## Minimum direct gap, volume per atom and elastic constant C12 of crystals of two elements

The table below lists the minimum direct gap, volume per atom and elastic constant C12 of 8 crystals of two elements, calculated with revPBE+D3(BJ) in GPAW 26.7.0.

```
crystal	structure	minimum direct gap (eV)	volume per atom (Å³)	C12 (GPa)
ZnTe	zinc blende	1.50	27.6	42.29
InP	wurtzite	0.86	25.2	50.40
ZnSe	zinc blende	1.50	22.3	55.29
GaP	wurtzite	1.47	20.4	60.08
BP	wurtzite	2.74	11.3	64.31
AlP	wurtzite	2.57	20.0	66.17
ZnS	zinc blende	2.34	19.2	66.32
ZnO	zinc blende	0.71	12.1	122.64
```

ZnO has the highest elastic constant C12, 122.64 GPa, and ZnTe the lowest, 42.29 GPa. As a rule, the larger the volume per atom, the lower the elastic constant C12, though not without exceptions. Not every pair follows this. For ZnS and BP the volume per atom is 19.2 Å³ and 11.3 Å³, and the elastic constant C12 is 66.32 GPa and 64.31 GPa, so ZnS has the larger volume per atom but the higher elastic constant C12. A series in which one element moves down its group shows the elastic constant C12 decreasing at every step: ZnO 122.64 GPa, ZnS 66.32 GPa, ZnSe 55.29 GPa, ZnTe 42.29 GPa.